Calculated density and volume per atom of crystals of three elements

We look at the density and volume per atom of 9 crystals of three elements. The numbers are calculated, not measured. The method is CHGNet 0.3.0, and the program is the chgnet package. The mean atomic mass is not a calculated result. It follows directly from the formula.

\begin{tabular}{lrrrr}
\hline
crystal & structure & density (g/cm³) & volume per atom (Å³) & mean atomic mass (u) \\
\hline
LuPtSb & half-Heusler & 11.719 & 23.2 & 163.94 \\
LiGaTe2 & I-42d & 4.559 & 30.2 & 82.97 \\
Gd2SO2 & P-3m1 & 7.229 & 17.4 & 75.71 \\
GaInP2 & P3m1 & 4.428 & 23.1 & 61.62 \\
Nd2NiO4 & I4/mmm & 7.391 & 13.2 & 58.74 \\
Fe2CoCu & P2/m & 8.464 & 11.5 & 58.54 \\
ZnCdO2 & P-4m2 & 5.966 & 14.6 & 52.45 \\
TiTaO4 & P-4m2 & 7.547 & 10.7 & 48.80 \\
SiGeO4 & I4\_1/amd & 4.775 & 9.5 & 27.45 \\
\hline
\end{tabular}

The volume per atom is largest for LiGaTe2 (30.2 Å³). It is smallest for SiGeO4 (9.5 Å³). A larger volume per atom usually means a higher mean atomic mass in this table. The link is a tendency, not an exact one. One exception is LiGaTe2 against LuPtSb. LiGaTe2 has the larger volume per atom (30.2 Å³ against 23.2 Å³). Yet its mean atomic mass is lower: 82.97 u against 163.94 u. The 5 crystals that contain oxygen have a mean volume per atom of 13.1 Å³. The others have a mean of 22.0 Å³.